**Calculated density, lattice parameter a and band gap of crystals of space group I-4**

The table below lists the calculated density, lattice parameter a and band gap of 14 crystals of space group I-4. All values were obtained with r2SCAN+rVV10 in VASP 6.6.1.

| crystal | density (g/cm³) | a (Å) | band gap (eV) |
|---|---|---|---|
| BAsO4 | 3.7 | 4.4477 | 5.3 |
| Na2AlGaS4 | 2.5 | 6.3123 | 3.8 |
| AlPS4 | 2.3 | 5.5011 | 2.6 |
| AlPSe4 | 4.0 | 5.8027 | 1.5 |
| Ga2HgSe4 | 6.1 | 5.7598 | 1.4 |
| AlGaAg2S4 | 4.3 | 5.7198 | 2.0 |
| Ga2HgS4 | 5.0 | 5.5423 | 2.1 |
| CuAgHgSiSe4 | 6.2 | 5.8488 | 0.2 |
| ZnCuAgSiSe4 | 5.4 | 5.5674 | 0.7 |
| BPO4 | 2.8 | 4.3081 | 8.3 |
| AlPO4 | 2.3 | 4.9052 | 6.5 |
| AlGaAu2S4 | 6.2 | 5.6128 | 0.8 |
| Ga2HgTe4 | 6.3 | 6.1499 | 1.1 |
| Mg2SiGeAs4 | 3.9 | 5.9258 | 1.4 |

The band gap ranges from 0.2 eV for CuAgHgSiSe4 up to 8.3 eV for BPO4. There is a broad tendency for the density to be lower in crystals whose band gap is larger.

An exception is Ga2HgS4: its band gap is larger than that of Mg2SiGeAs4 (2.1 eV against 1.4 eV), yet its density is higher (5.0 g/cm³ against 3.9 g/cm³). The comparison of BPO4 with AlPS4 departs from the tendency as well, since BPO4 has the larger band gap, 8.3 eV compared with 2.6 eV, while its density is higher, at 2.8 g/cm³ against 2.3 g/cm³. Averaged over the 3 crystals that contain oxygen, the band gap is 6.7 eV, compared with 1.6 eV for the remaining ones. Going down the group in the series Ga2HgS4 2.1 eV, Ga2HgSe4 1.4 eV, Ga2HgTe4 1.1 eV, each replacement lowers the band gap.